For 12 crystals that contain lithium, the formation energy and band gap given below were calculated with r2SCAN+D3(BJ) in GPAW. Unlike the other columns, the mean atomic mass comes from the formula, not from the calculations.

```
crystal,structure,formation energy (eV/atom),band gap (eV),mean atomic mass (u)
LiCdN,half-Heusler,-0.077,0.000,44.45
LiC12,P6/mmm,-0.092,0.000,11.62
Li4Al3GaC4,P-43m,-0.173,1.391,18.87
Li3Ga2,R-3m,-0.368,0.000,32.05
LiZnN,half-Heusler,-0.422,1.137,28.78
Li9PN2,R-3m,-0.478,1.349,10.12
Li2TlSb,Heusler,-0.489,0.442,85.00
Li2AuAs,Heusler,-0.529,0.000,71.44
LiCl,CsCl type,-1.829,5.407,21.20
LiCl,I4/mmm,-2.048,6.378,21.20
LiCl,rock salt,-2.130,7.455,21.20
LiF,wurtzite,-3.121,8.490,12.97
```

Ordered by band gap, the crystals fall roughly into the reverse order of formation energy. The trend does not hold for Li4Al3GaC4 relative to Li2AuAs. The band gap is larger for Li4Al3GaC4 (1.391 eV) than for Li2AuAs (0.000 eV), while the formation energy is higher for Li4Al3GaC4 (-0.173 eV/atom) than for Li2AuAs (-0.529 eV/atom).